**Lattice parameter c, Poisson's ratio, longitudinal speed of sound and bulk modulus of crystals with the hcp structure**

Each of the 7 crystals with the hcp structure in the table was calculated with r2SCAN in GPAW, and the columns give the lattice parameter c, Poisson's ratio, longitudinal speed of sound and bulk modulus that came out.

```
crystal  c (Å)  Poisson's ratio  longitudinal speed of sound (km/s)  bulk modulus (GPa)
Tl        5.43             0.43                                 1.8               31.90
Pb        5.91             0.41                                 2.2               43.29
Ag        4.76             0.37                                 3.7              104.00
Cu        4.15             0.35                                 5.0              160.72
Al        4.68             0.34                                 6.9               89.42
Ti        4.64             0.31                                 6.4              119.45
Ru        4.27             0.25                                 7.0              332.72
```

A lower bulk modulus is usually found in the crystals with a larger lattice parameter c, although not in every case. Compare Pb with Tl. Although Pb has a larger lattice parameter c (5.91 Å versus 5.43 Å), its bulk modulus is higher (43.29 GPa versus 31.90 GPa).